This table holds longitudinal speed of sound, lattice parameter a and transverse speed of sound for 6 crystals of space group Fm-3m that contain iridium, all calculated in SevenNet at the SevenNet-0 level.

<table>
<tr><th>crystal</th><th>longitudinal speed of sound (km/s)</th><th>a (Å)</th><th>transverse speed of sound (km/s)</th></tr>
<tr><td>In6IrSn2O8</td><td>4.10</td><td>10.43</td><td>1.66</td></tr>
<tr><td>In6IrSi2O8</td><td>4.18</td><td>10.21</td><td>1.82</td></tr>
<tr><td>HfNbIr6</td><td>4.42</td><td>7.89</td><td>1.77</td></tr>
<tr><td>HfTiIr6</td><td>4.37</td><td>7.85</td><td>1.80</td></tr>
<tr><td>HfVIr6</td><td>4.51</td><td>7.82</td><td>1.96</td></tr>
<tr><td>HfFeIr6</td><td>4.59</td><td>7.79</td><td>2.00</td></tr>
</table>

A larger lattice parameter a generally goes with a lower longitudinal speed of sound, though not in every case. Compare HfNbIr6 and HfTiIr6: lattice parameter a is 7.89 Å and 7.85 Å, longitudinal speed of sound is 4.42 km/s and 4.37 km/s. So HfNbIr6 has the larger lattice parameter a but the higher longitudinal speed of sound.